Each row of the table below is one of 6 crystals of space group Pm. The columns give the volume per atom, maximum atomic spin moment and formation energy, which we calculated with PBE+U in VASP.

| crystal | volume per atom (Å³) | max. spin moment of an atom (μB) | formation energy (eV/atom) |
|---|---|---|---|
| LiMn4TlO10 | 12.7 | 3.80 | −1.53 |
| Ca2Mg2Fe6O13 | 12.3 | 4.26 | −2.04 |
| Ca3Mn4BiO12 | 11.3 | 3.48 | −2.35 |
| Na3LiV8O16 | 10.6 | 1.88 | −2.46 |
| V3CoP4O16 | 12.0 | 2.76 | −2.55 |
| NbMn3P4O16 | 13.1 | 4.62 | −2.60 |

When we sorted the crystals by maximum atomic spin moment, the volume per atom mostly rose along with it: where the maximum atomic spin moment was larger, the volume per atom was usually larger too. Not all crystals followed this. Compared with LiMn4TlO10, Ca2Mg2Fe6O13 had a larger maximum atomic spin moment, 4.26 μB against 3.80 μB, and still a smaller volume per atom, 12.3 Å³ against 12.7 Å³. Looking down the volume per atom column, we found the largest value for NbMn3P4O16 (13.1 Å³) and the smallest for Na3LiV8O16 (10.6 Å³). These results did not show whether each of the crystals can be made in practice, and some of them exist only on paper.